# Computed ionisation energy, minimum direct gap and electron affinity of films with (001) faces

The table below lists the ionisation energy, minimum direct gap and electron affinity of 13 films with (001) faces. All values were calculated with r2SCAN in VASP. All structures were first relaxed with PBEsol. Only then were the listed properties calculated, with a different method.

| crystal | crystal structure | film | ionisation energy (eV) | minimum direct gap (eV) | electron affinity (eV) |
|---|---|---|---|---|---|
| KCl(001) | rock salt | 6.2 Å | 6.55 | 5.79 | 0.8 |
| SiO2(001) | – | 9 Å, O at the surface | 8.41 | 4.26 | 4.2 |
| MgS(001) | rock salt | 7.8 Å | 5.80 | 4.02 | 2.4 |
| YNbO4(001) | P2/c | 10.5 Å | 7.49 | 3.99 | 3.6 |
| TaNO(001) | P2_1/c | 5.1 Å | 7.14 | 2.28 | 4.9 |
| AlNO4(001) | P2_1 | 7.9 Å | 8.59 | 2.10 | 6.5 |
| Na3PTeS3(001) | – | 14 Å, Te at the surface | 5.88 | 2.00 | 3.9 |
| TiGeO4(001) | P-42_1m | 17.6 Å | 6.01 | 1.98 | 4.0 |
| LiGaO2(001) | I4_1/amd | 4.3 Å | 6.00 | 1.90 | 4.5 |
| Li4HN(001) | – | 10 Å, Li at the surface | 2.42 | 1.42 | 1.2 |
| PbSe(001) | rock salt | 15.3 Å | 4.52 | 0.94 | 3.6 |
| OsSe2(001) | Pa-3 | 8.9 Å | 4.91 | 0.40 | 4.5 |
| PtSb2(001) | Pa-3 | 6.5 Å | 4.75 | 0.39 | 4.5 |

Broadly, the ionisation energy follows the minimum direct gap: a larger minimum direct gap mostly goes with a higher ionisation energy. KCl(001) and AlNO4(001) show an exception. The minimum direct gap is larger for KCl(001) (5.79 eV, against 2.10 eV for AlNO4(001)), yet the ionisation energy of KCl(001) is lower: 6.55 eV against 8.59 eV. Among these crystals the minimum direct gap is largest for KCl(001) and smallest for PtSb2(001), with values of 5.79 eV and 0.39 eV.